Computed values for crystals of three elements: minimum direct gaps

The table below lists the calculated minimum direct gaps of 7 crystals of three elements, obtained with HSEsol in VASP 6.6.1. The crystal structures had been relaxed beforehand with LDA. Only the mean atomic mass is not computed here. It is fixed by the formula of each crystal.

| crystal | structure | minimum direct gap (eV) | mean atomic mass (u) |
|---|---|---|---|
| YScO3 | P3m1 | 5.85 | 36 |
| TaNbO5 | Pm | 4.16 | 51 |
| Sc2InN3 | P-3m1 | 3.34 | 41 |
| CsPbF3 | cubic perovskite | 3.29 | 79 |
| Al2AsP | P3m1 | 2.85 | 40 |
| Ga2AsP | P3m1 | 1.85 | 61 |
| In2AsP | P3m1 | 0.85 | 84 |

In this set the minimum direct gap and the mean atomic mass pull in opposite directions: where the minimum direct gap is larger, the mean atomic mass is mostly lower. TaNbO5 does not fit this tendency: its minimum direct gap is larger than that of Al2AsP (4.16 eV against 2.85 eV), yet its mean atomic mass is higher (51 u against 40 u). On average, the minimum direct gap comes to 1.85 eV for the 3 crystals that contain phosphorus and to 4.16 eV for the others.